For 17 crystals of space group R3c I calculated the minimum direct gaps with PBE, using Quantum ESPRESSO. The results are in the table. I took the mean atomic mass directly from the formula, as it did not come out of the calculations.

| crystal | minimum direct gap (eV) | mean atomic mass (u) |
|---|---|---|
| LiNbO3 | 3.566 | 29.6 |
| LiVS3 | 0.652 | 30.8 |
| CrCoO3 | 0.480 | 31.8 |
| MgZrO3 | 4.742 | 32.7 |
| AlInO3 | 2.314 | 38.0 |
| AlGaS3 | 1.511 | 38.6 |
| YCoO3 | 0.454 | 39.2 |
| LiNbS3 | 0.992 | 39.2 |
| KSn4P3O12 | 3.824 | 39.9 |
| ScGaS3 | 1.455 | 42.2 |
| AlBiO3 | 3.060 | 56.8 |
| LiTaS3 | 0.955 | 56.8 |
| BiFeO3 | 1.149 | 62.6 |
| LiNbSe3 | 0.515 | 67.4 |
| LaBiO3 | 3.310 | 79.2 |
| CsPbF3 | 3.245 | 79.4 |
| K3SbTe4 | 0.374 | 93.7 |

In this table the minimum direct gap and the mean atomic mass showed no clear relation.